The distance to the site's neighbours, change in volume per atom and substitution energy were calculated for 13 nitrogen-doped crystals that contain oxygen. The method is PBEsol. The program is the unnamed code.

| crystal | crystal structure | defect | mean distance to neighbours (Å) | change in volume (%) | substitution energy (eV) |
|---|---|---|---|---|---|
| Mg2CdO3 | P-3m1 | N-doped, cell of 24 atoms | 2.2311 | 0.7 | 5.1 |
| Mg2ZnCdO4 | P4/mmm | N-doped, cell of 32 atoms | 2.1663 | −0.4 | 4.5 |
| ZrTiPb2O6 | P4mm | N-doped, cell of 30 atoms | 2.0812 | 0.7 | 5.2 |
| Ba2Nb5O9 | P4/mmm | N-doped, cell of 32 atoms | 2.0434 | 0.1 | 2.5 |
| NbAlO4 | Pbcn | N-doped, cell of 48 atoms | 2.0341 | 0.5 | 5.1 |
| HfTi3O8 | Cm | N-doped, cell of 36 atoms | 2.0106 | 0.6 | 5.5 |
| LiTi2O4 | Imm2 | N-doped, cell of 35 atoms | 1.9716 | 0.9 | 2.6 |
| SrCaIr3O8 | R3m | N-doped, cell of 26 atoms | 1.8469 | 0.2 | 2.9 |
| Sr2RuO4 | I4/mmm | N-doped, cell of 35 atoms | 1.8426 | 0.4 | 4.0 |
| InCu7O4 | C2/m | N-doped, cell of 36 atoms | 1.8080 | −1.5 | 2.2 |
| MoO3 | P2_1/c | N-doped, cell of 32 atoms | 1.7995 | 0.9 | 4.7 |
| SrRuO3 | Imma | N-doped, cell of 30 atoms | 1.7866 | 0.0 | 2.2 |
| Ni3O8 | R-3 | N-doped, cell of 33 atoms | 1.3693 | −0.7 | 0.6 |

The substitution energy is highest for N-doped HfTi3O8 (5.5 eV) and lowest for N-doped Ni3O8 (0.6 eV). The change in volume per atom and the substitution energy tend to rise together. A larger change in volume per atom mostly goes with a higher substitution energy. Compare N-doped LiTi2O4 and N-doped NbAlO4. N-doped LiTi2O4 has a larger change in volume per atom, 0.9 % against 0.5 %. Yet its substitution energy is lower, 2.6 eV against 5.1 eV.